For 10 films that contain gallium, this entry gives band gap, ionisation energy and electron affinity as obtained from revPBE calculations in GPAW 26.7.0. Relaxed structures served as input, obtained beforehand with PBE.

| crystal | crystal structure | film | band gap (eV) | ionisation energy (eV) | electron affinity (eV) |
|---|---|---|---|---|---|
| Al4GaAs2P3(100) | Imm2 | 5.9 Å | 0.44 | 5.387 | 4.946 |
| AlGa2P2N(100) | Imm2 | 7.3 Å | 0.53 | 5.014 | 4.486 |
| Al4Ga2Sb3As3(100) | – | 8 Å, Sb at the surface | 0.63 | 4.561 | 3.929 |
| GaSb(110) | – | 9 Å, Sb at the surface | 0.64 | 4.315 | 3.680 |
| GaInSbAs(11-20) | P3m1 | 8.7 Å | 1.00 | 4.824 | 3.820 |
| GaP(110) | zinc blende | 15.6 Å | 1.25 | 5.270 | 4.021 |
| GaPSe4(100) | I-4 | 12.0 Å | 1.32 | 5.411 | 4.093 |
| GaCuS2(110) | I-42d | 7.6 Å | 1.39 | 5.241 | 3.855 |
| Ga4SbAsP2(100) | – | 8 Å, Sb at the surface | 1.47 | 5.104 | 3.629 |
| AlGa2N3(010) | Imm2 | 9.5 Å | 2.04 | 5.717 | 3.680 |

Between Ga4SbAsP2(100), at 3.629 eV, and Al4GaAs2P3(100), at 4.946 eV, lie all other electron affinities of the table. A larger electron affinity goes, on the whole, with a smaller band gap. Against the trend, GaPSe4(100) combines a larger electron affinity than GaSb(110) (4.093 eV versus 3.680 eV) with a larger band gap (1.32 eV versus 0.64 eV). Close in electron affinity at 3.680 eV and 3.629 eV, GaSb(110) and Ga4SbAsP2(100) stand well apart in band gap, at 0.64 eV and 1.47 eV.